# Films with (100) faces, calculated density of states near the Fermi level and work function

In the table, 12 films with (100) faces are given with their density of states near the Fermi level and work function, which were obtained from PBEsol calculations in CP2K 2026.2.

```
crystal,crystal structure,film,DOS within 0.2 eV of the Fermi level (states/eV per atom),work function (eV)
Ca3Au(100),Pnma,7.8 Å,0.69,2.367
BaCo2Ge2(100),I4/mmm,7.9 Å,0.85,3.143
LaMg2Zn2(100),–,"9 Å, La at the surface",0.80,3.324
Cs2Rb3O10(100),–,"10 Å, Cs at the surface",1.91,3.503
HfGeTe(100),–,"10 Å, Ge at the surface",0.32,4.324
TaNbN2(100),Imm2,7.3 Å,0.51,4.330
NiGe(100),Pnma,10.7 Å,0.44,4.458
CdAg3(100),Pnnm,10.0 Å,0.39,4.487
TiWO4(100),Pmma,7.9 Å,0.24,4.493
WMoSi4(100),C2/m,15.6 Å,0.30,4.612
NbWO4(100),–,"10 Å, O at the surface",0.45,4.827
Ir2Ru5B14(100),–,"10 Å, Ir at the surface",0.27,5.431
```

In general, the work function is smaller where the density of states near the Fermi level is higher. Cs2Rb3O10(100) and Ca3Au(100) go against this. Although the density of states near the Fermi level of Cs2Rb3O10(100) (1.91 states/eV per atom) is higher than that of Ca3Au(100) (0.69 states/eV per atom), a larger work function is obtained for Cs2Rb3O10(100): 3.503 eV against 2.367 eV. Among the listed crystals, the density of states near the Fermi level is highest for Cs2Rb3O10(100), at 1.91 states/eV per atom, and lowest for TiWO4(100), at 0.24 states/eV per atom.